## Density of states near the Fermi level, mean nearest-neighbour distance and work function for films with (100) faces

The table below lists the density of states near the Fermi level, mean nearest-neighbour distance and work function of 14 films with (100) faces. All values were calculated with r2SCAN in the unnamed plane-wave code.

```
crystal          crystal structure                     film  DOS within 0.2 eV of the Fermi level (states/eV per atom)  mean nearest-neighbour distance (Å)  work function (eV)
ThNi(100)                        –  14 Å, Th at the surface                                                       0.86                                2.722                 2.6
Ti2N(100)                 I4_1/amd                    8.2 Å                                                       0.60                                2.029                 3.2
Sr2Cu3O5(100)                 Cmmm                    5.8 Å                                                       0.27                                1.999                 3.9
Nb8In(100)                  I4/mmm                   19.7 Å                                                       1.02                                2.793                 3.9
ThSb2(100)                  P4/nmm                    6.5 Å                                                       0.79                                3.124                 4.1
Al4CuRu(100)                  I422                   11.9 Å                                                       0.43                                2.479                 4.3
InNiPdSb(100)               Pmn2_1                    3.6 Å                                                       0.64                                2.480                 4.4
NbAl5Ni2(100)               I4/mmm                    7.9 Å                                                       0.33                                2.467                 4.4
Ni3Te2(100)                 P2_1/m                   12.2 Å                                                       0.89                                2.500                 4.4
CoNi2Si6(100)               I4/mmm                    3.8 Å                                                       0.45                                2.249                 4.5
Ti2NiPtSi2(100)             Pmn2_1                    5.6 Å                                                       0.88                                2.388                 4.5
IrRu2(100)                    Immm                    9.5 Å                                                       1.24                                2.588                 4.6
Ni2SiGe(100)                  P2_1                    4.5 Å                                                       0.38                                2.327                 4.7
Al3Ru4Mo(100)               I4/mmm                   10.6 Å                                                       0.61                                2.558                 4.9
```

Of all the crystals in the table, ThSb2(100) has the largest mean nearest-neighbour distance, 3.124 Å, and Sr2Cu3O5(100) has the smallest, 1.999 Å. Crystals with a higher density of states near the Fermi level mostly have a larger mean nearest-neighbour distance as well. The trend is not followed by Ti2N(100) and NbAl5Ni2(100). The density of states near the Fermi level of Ti2N(100) is higher (0.60 states/eV per atom, against 0.33 states/eV per atom for NbAl5Ni2(100)), while the mean nearest-neighbour distance of Ti2N(100), at 2.029 Å, is smaller than the 2.467 Å of NbAl5Ni2(100). We find the same kind of exception for Ti2NiPtSi2(100) and Al3Ru4Mo(100). With 0.88 states/eV per atom, Ti2NiPtSi2(100) has the higher density of states near the Fermi level, while Al3Ru4Mo(100) has 0.61 states/eV per atom. The mean nearest-neighbour distance of Ti2NiPtSi2(100), however, is smaller: 2.388 Å against 2.558 Å for Al3Ru4Mo(100). A similar density of states near the Fermi level does not mean a similar mean nearest-neighbour distance: Ti2N(100) and Al3Ru4Mo(100) have 0.60 states/eV per atom and 0.61 states/eV per atom, but 2.029 Å and 2.558 Å.